# Calculated mean nearest-neighbour distance and surface energy for films with (10-11) faces

The table lists 12 films with (10-11) faces. For each, it gives the mean nearest-neighbour distance and surface energy. All values were calculated with EAM in LAMMPS.

```
crystal          crystal structure   film  mean nearest-neighbour distance (Å)  surface energy (J/m²)
Re(10-11)                 P6_3/mmc  8.7 Å                                 2.71                   2.54
FeNi2Pt2(10-11)               R-3m  6.9 Å                                 2.47                   2.18
Cu3Pt2(10-11)                 R-3m  6.9 Å                                 2.52                   2.15
Fe3Ni2(10-11)                 R-3m  9.9 Å                                 2.41                   1.95
Fe2Ni3(10-11)                 R-3m  6.4 Å                                 2.42                   1.86
Pd4Mo(10-11)                  R-3m  4.7 Å                                 2.60                   1.75
Cu4Au(10-11)                  R-3m  4.6 Å                                 2.49                   1.45
Al4Ni(10-11)                  R-3m  4.9 Å                                 2.60                   1.14
AgAu4(10-11)                  R-3m  9.9 Å                                 2.77                   1.09
AlAg4(10-11)                  R-3m  5.0 Å                                 2.75                   1.08
AlAu4(10-11)                  R-3m  7.7 Å                                 2.75                   1.07
MgAl2(10-11)                 P-3m1  7.6 Å                                 2.88                   0.70
```

MgAl2(10-11) has the largest mean nearest-neighbour distance in the table, at 2.88 Å. Fe3Ni2(10-11) has the smallest, at 2.41 Å. The surface energy tends to go against the mean nearest-neighbour distance. Crystals whose mean nearest-neighbour distance is larger mostly have a surface energy that is lower. Re(10-11) and Fe2Ni3(10-11) break this trend. Re(10-11) has the larger mean nearest-neighbour distance of the two, 2.71 Å against 2.42 Å. Yet its surface energy is higher: 2.54 J/m² against 1.86 J/m².